We calculated the density of states near the Fermi level and lattice parameter a of 8 crystals of space group Pmm2 that contain nitrogen with PBE, using CP2K 2026.2. The table collects the results. Mean atomic mass is given for reference. It is determined by the formula, not computed.

| crystal | DOS within 0.2 eV of the Fermi level (states/eV per atom) | mean atomic mass (u) | a (Å) |
|---|---|---|---|
| AlIn3SbN3 | 0.138 | 66.90 | 3.716 |
| ZrHf3CN3 | 0.290 | 85.09 | 3.239 |
| ZrHfNb2N4 | 0.368 | 63.94 | 3.056 |
| NbMoCN | 0.154 | 53.72 | 2.958 |
| NbWCN | 0.122 | 75.69 | 2.942 |
| AlBPN | 0.158 | 20.69 | 2.805 |
| AlBSbN | 0.292 | 43.39 | 2.784 |
| AlBAsN | 0.213 | 31.68 | 2.735 |

Crystals with a larger lattice parameter a mostly have a higher mean atomic mass too. NbWCN and ZrHfNb2N4 are one counterexample. The lattice parameter a of ZrHfNb2N4 (3.056 Å) is larger than that of NbWCN (2.942 Å), but the mean atomic mass of ZrHfNb2N4 (63.94 u) is lower than that of NbWCN (75.69 u). The lattice parameter a ranges from 2.735 Å for AlBAsN up to 3.716 Å for AlIn3SbN3.